Using LAMMPS with EAM, I calculated the mean nearest-neighbour distance and surface energy of 16 films with (110) faces, and these are the values.

| crystal | crystal structure | film | mean nearest-neighbour distance (Å) | surface energy (J/m²) |
|---|---|---|---|---|
| Au(110) | fcc | 17.3 Å | 2.80 | 0.98 |
| Ag(110) | fcc | 8.8 Å | 2.82 | 1.02 |
| Ta(110) | bcc | 18.8 Å | 2.82 | 1.97 |
| Fe(110) | bcc | 5.9 Å | 2.47 | 1.65 |
| Fe5Co2Ni3(110) | P2/m | 4.3 Å | 2.44 | 1.67 |
| NiPd(110) | P4/mmm | 5.8 Å | 2.58 | 1.64 |
| Al(110) | fcc | 5.6 Å | 2.80 | 1.04 |
| FeNi2(110) | I4/mmm | 3.6 Å | 2.48 | 1.79 |
| W(110) | bcc | 11.3 Å | 2.68 | 2.31 |
| WMo2(110) | I4/mmm | 8.9 Å | 2.70 | 2.32 |
| AuPd(110) | CsCl type | 6.8 Å | 2.68 | 1.24 |
| WMo3(110) | Cmme | 3.9 Å | 2.62 | 2.68 |
| WMo(110) | Cmme | 7.7 Å | 2.67 | 2.77 |
| Ru(110) | fcc | 5.4 Å | 2.66 | 2.91 |
| FeNi(110) | P4/mmm | 7.1 Å | 2.50 | 1.70 |
| TiTa(110) | CsCl type | 6.9 Å | 2.81 | 1.70 |

- I find no clear link between the surface energy and the mean nearest-neighbour distance in this set.
- For the 3 crystals that contain molybdenum, the surface energy averages 2.59 J/m², while the others average 1.66 J/m².
- The highest surface energy I found is that of Ru(110) (2.91 J/m²). The lowest surface energy is that of Au(110) (0.98 J/m²).